### Films that contain nitrogen: minimum direct gap, electron affinity and ionisation energy

This table covers 15 films that contain nitrogen. Listed are minimum direct gap, electron affinity and ionisation energy, calculated at the PBEsol level with VASP.

\begin{tabular}{lrrrrr}
\hline
crystal & crystal structure & film & minimum direct gap (eV) & electron affinity (eV) & ionisation energy (eV) \\
\hline
Zn2GaPN4(100) & I-4 & 4.5 Å & 1.151 & 4.775 & 5.504 \\
AlB3P2N2(010) & Cm & 4.6 Å & 0.427 & 5.015 & 5.336 \\
In4AsPN2(100) & – & 8 Å, As at the surface & 0.915 & 4.321 & 5.210 \\
Al2In3As4N(010) & R3m & 6.0 Å & 0.441 & 4.606 & 5.033 \\
Ga2AsN(11-20) & P3m1 & 7.1 Å & 0.623 & 4.373 & 4.978 \\
AlGaIn4N6(010) & Cm & 5.1 Å & 0.324 & 4.600 & 4.924 \\
Al4PN3(11-20) & P3m1 & 6.5 Å & 1.421 & 3.493 & 4.914 \\
AlIn2N3(100) & Cmc2\_1 & 5.1 Å & 0.394 & 4.496 & 4.885 \\
Al2GaP2N(010) & – & 12 Å, N at the surface & 0.758 & 4.026 & 4.783 \\
Al3AsN2(11-20) & P3m1 & 4.9 Å & 0.581 & 4.268 & 4.664 \\
ScAlGaN3(11-20) & P3m1 & 9.7 Å & 1.957 & 2.653 & 4.608 \\
Sc3Ga2N5(100) & C2/m & 13.5 Å & 0.908 & 3.520 & 4.347 \\
LiZnN(110) & half-Heusler & 5.2 Å & 0.719 & 3.343 & 4.062 \\
ScGaN2(10-10) & R-3m & 5.4 Å & 0.890 & 2.667 & 3.558 \\
YSc4N5(100) & I4/m & 10.8 Å & 0.509 & 3.308 & 3.529 \\
\hline
\end{tabular}

- In most pairs of crystals, the one with the higher ionisation energy also has the larger electron affinity.
- In4AsPN2(100) and AlGaIn4N6(010) run against this tendency. In4AsPN2(100) has the higher ionisation energy, 5.210 eV against 4.924 eV, yet its electron affinity is smaller: 4.321 eV against 4.600 eV.
- The 4 crystals that contain scandium have a mean ionisation energy of 4.011 eV. The others average 4.936 eV.